Results on density and volume per atom for crystals that contain phosphorus

Calculations with PBE in VASP have now been completed for 11 crystals that contain phosphorus, and the table presents the resulting density and volume per atom. The mean atomic mass listed in the table is not a result of the calculations but follows directly from the chemical formula.

| crystal | structure | density (g/cm³) | mean atomic mass (u) | volume per atom (Å³) |
|---|---|---|---|---|
| Bi2P5 | Fd-3m | 5.598 | 81.8 | 24.27 |
| Al5BP6 | P3m1 | 2.366 | 27.6 | 19.39 |
| Al4BSbP2 | I-42m | 3.008 | 37.8 | 20.87 |
| MoB3P4 | P-43m | 3.722 | 31.5 | 14.07 |
| ScB2P3 | Cmc2_1 | 2.955 | 26.6 | 14.94 |
| Hg3P2 | P6/mmm | 3.804 | 132.7 | 57.94 |
| PTe | Fd-3m | 5.990 | 79.3 | 21.98 |
| Na2P3 | P-3m1 | 2.234 | 27.8 | 20.65 |
| Al5GaP6 | P-4m2 | 2.587 | 32.5 | 20.89 |
| ReP2 | P4mm | 8.558 | 82.7 | 16.05 |
| Ga3PN2 | P3m1 | 5.097 | 44.7 | 14.56 |

The table shows a tendency for mean atomic mass and density to increase together, though not without exceptions. One departure from the trend concerns Hg3P2 and PTe. With a mean atomic mass of 132.7 u, Hg3P2 lies above PTe at 79.3 u, but its density, 3.804 g/cm³, is lower than that of PTe, 5.990 g/cm³. The comparison of Hg3P2 with PTe shows heavier atoms for Hg3P2, yet a lower density. This follows from the greater room its atoms occupy, a volume per atom of 57.94 Å³, as against 21.98 Å³. A further exception is found for Na2P3 and ScB2P3. The mean atomic mass of Na2P3 is higher (27.8 u against 26.6 u), yet its density is lower than that of ScB2P3 (2.234 g/cm³ against 2.955 g/cm³). Its heavier atoms notwithstanding, Na2P3 is less dense than ScB2P3. The explanation lies in the volume per atom, which is 20.65 Å³ for Na2P3 and 14.94 Å³ for ScB2P3. The highest density in the table belongs to ReP2 (8.558 g/cm³), the lowest to Na2P3 (2.234 g/cm³).